Calculated values of maximum shift of a host atom, defect formation energy and outward shift of the neighbours for 8 magnesium vacancies are given below. All runs used r2SCAN+D3(BJ)-ATM in the unnamed code.

```
crystal,crystal structure,defect,max. shift of a host atom (Å),defect formation energy (eV),mean outward shift of neighbours (Å)
MgTe,rock salt,"Mg vacancy, cell of 53 atoms",0.065,1.255,0.057
MgGa2GeN4,I-4,"Mg vacancy, cell of 39 atoms",0.091,6.937,0.089
Mg2BiSb3O12,Cmm2,"Mg vacancy (site 1 of 2), cell of 35 atoms",0.093,10.845,0.050
MgSc,CsCl type,"Mg vacancy, cell of 31 atoms",0.095,1.976,-0.095
Sr2MgWO6,I4/m,"Mg vacancy, cell of 39 atoms",0.119,10.209,0.058
MgSiO3,R3c,"Mg vacancy, cell of 39 atoms",0.160,9.089,0.088
MgZnSi2N4,Pc,"Mg vacancy, cell of 31 atoms",0.220,6.812,0.149
Mg4ZnHgSe2S4,Cm,"Mg vacancy (site 3 of 4), cell of 23 atoms",0.832,4.838,0.241
```

The Mg vacancy in Mg2BiSb3O12 came out with the highest defect formation energy (10.845 eV), while the Mg vacancy in MgTe had the lowest defect formation energy (1.255 eV). Across these crystals, the maximum shift of a host atom showed no clear dependence on the defect formation energy. The 3 crystals that contain oxygen had a mean defect formation energy of 10.048 eV. The others had a mean of 4.364 eV.